Table of maximum atomic spin moment and band gap on the k-point mesh for crystals of four elements

The table lists the maximum atomic spin moment and band gap on the k-point mesh of 9 crystals of four elements, which we calculate with PBE+U in VASP. Gaps under 0.1 eV are given as zero. The formula alone gives the mean atomic mass, so this column is not a calculated result.

```
crystal       structure  mean atomic mass (u)  max. spin moment of an atom (μB)  gap on the k-point mesh (eV)
CsRbMnO2     P2_12_12_1                  61.1                              4.43                           0.5
CsRb3MnO4           P-1                  56.5                              2.96                           0.9
Cs3Mn2NiO6           P1                  55.3                              3.82                           1.1
Sr2FeWO6         P2_1/c                  51.1                              3.74                           2.4
HfCoAgF7           Cmcm                  47.8                              2.80                           2.6
NaMnAg2F6        P2_1/c                  40.8                              3.85                           1.3
K2Nb4Co2O13        C2/m                  36.9                              2.72                           1.9
K2CaCo2F8          R-3m                  29.9                              2.75                           3.4
Fe3CoP4O16           Pm                  25.3                              4.33                           1.2
```

Sorting the rows by band gap on the k-point mesh shows that the maximum atomic spin moment mostly drops along the way, so a larger band gap on the k-point mesh tends to mean a smaller maximum atomic spin moment. NaMnAg2F6 and CsRb3MnO4 go against this tendency: NaMnAg2F6 has the larger band gap on the k-point mesh (1.3 eV against 0.9 eV), yet its maximum atomic spin moment is larger, 3.85 μB against 2.96 μB. The comparison of HfCoAgF7 with K2Nb4Co2O13 gives a further exception. Although HfCoAgF7 has the larger band gap on the k-point mesh, with 2.6 eV against 1.9 eV, its maximum atomic spin moment (2.80 μB) is larger than the value for K2Nb4Co2O13 (2.72 μB). Averaged over the 4 crystals that contain cobalt, the maximum atomic spin moment is 3.15 μB, against 3.76 μB for the remaining crystals.